# Calculated elastic constant C13, volume per atom and elastic constant C11 for crystals that contain barium

This table holds the elastic constant C13, volume per atom and elastic constant C11 of 11 crystals that contain barium. The numbers come from PET-OMat-S calculations run in UPET. The column with mean atomic mass is not a result of the calculations. It follows directly from the formula.

```
crystal     structure  mean atomic mass (u)  C13 (GPa)  volume per atom (Å³)  C11 (GPa)
Ba3BiP          P-6m2                130.39          9                50.315       26.8
Ba2CuS3           P-6                 72.40          4                35.600       35.1
BaLa3Sb3S       P-6m2                118.93         13                40.011       45.5
BaPb2S3         P-3m1                107.98         36                29.226       79.7
BaZrGa6        P4/mmm                 80.86         35                21.480       88.8
BaCu2Se2       I4/mmm                 84.47         37                21.885      102.5
Ba2Pd4Sb3P       P4mm                109.66         39                24.986      108.0
BaLi4N2      I4_1/amd                 27.59         14                15.201      127.8
Ba2MnHgO4      P4/mmm                 74.27         10                19.614      131.4
Ba2ScNbO6      P4/mmm                 50.85         78                14.521      274.9
Ba2HfTiO6        P4mm                 59.70         79                14.149      288.5
```

The elastic constant C13 is highest for Ba2HfTiO6 (79 GPa) and lowest for Ba2CuS3 (4 GPa). Compare the elastic constant C13 and elastic constant C11 columns. Mostly, where the elastic constant C13 is higher, the elastic constant C11 is higher too. Take BaPb2S3 and Ba2MnHgO4. The elastic constant C13 of BaPb2S3 is higher (36 GPa vs. 10 GPa), but its elastic constant C11 is lower (79.7 GPa vs. 131.4 GPa). This goes against the trend. The mean elastic constant C13 is 56 GPa for the 3 crystals that contain oxygen. It is 23 GPa for the remaining crystals.